## Chlorine vacancies: outward shift of the neighbours and defect formation energy

I calculated the outward shift of the neighbours and defect formation energy of 8 chlorine vacancies with PBE, using GPAW 26.7.0, and collected the results in the following table.

```
crystal,crystal structure,defect,mean outward shift of neighbours (Å),defect formation energy (eV)
NaAgCl2,P2/m,"Cl vacancy (site 3 of 4), cell of 23 atoms",-0.42,2.64
Ca2SnPCl3,P4/mmm,"Cl vacancy (next to 2 Ca and 2 Sn), cell of 27 atoms",-0.33,2.89
K2NaCl3,P-3m1,"Cl vacancy (next to 3 K and 3 Na), cell of 23 atoms",0.03,4.46
CsK3Cl4,Pm-3m,"Cl vacancy (next to 6 K), cell of 31 atoms",0.08,4.44
CsKTeCl6,F-43m,"Cl vacancy, cell of 35 atoms",-0.31,1.79
Tl3Br2Cl,P-6m2,"Cl vacancy, −2.4% biaxial strain in the (0001) plane, cell of 23 atoms",-0.08,3.08
ZrBrCl,P4/nmm,"Cl vacancy, cell of 23 atoms",-0.81,0.30
LiCl,rock salt,"Cl vacancy, cell of 53 atoms",-0.02,0.83
```

Of all the crystals in the table, the Cl vacancy in K2NaCl3 had the highest defect formation energy (4.46 eV), and the Cl vacancy in ZrBrCl had the lowest defect formation energy (0.30 eV). I found that a larger outward shift of the neighbours usually went together with a higher defect formation energy. The Cl vacancy in LiCl and the Cl vacancy in Ca2SnPCl3 went against this. With -0.02 Å, the Cl vacancy in LiCl had a larger outward shift of the neighbours than the Cl vacancy in Ca2SnPCl3, which had -0.33 Å. Even so, the defect formation energy of the Cl vacancy in LiCl, 0.83 eV, was lower than that of the Cl vacancy in Ca2SnPCl3, 2.89 eV. The 3 crystals that contain potassium had a mean defect formation energy of 3.56 eV, while the mean for the remaining crystals was 1.95 eV. The defects had no charge, and the energies assumed that atoms were exchanged with the pure elements.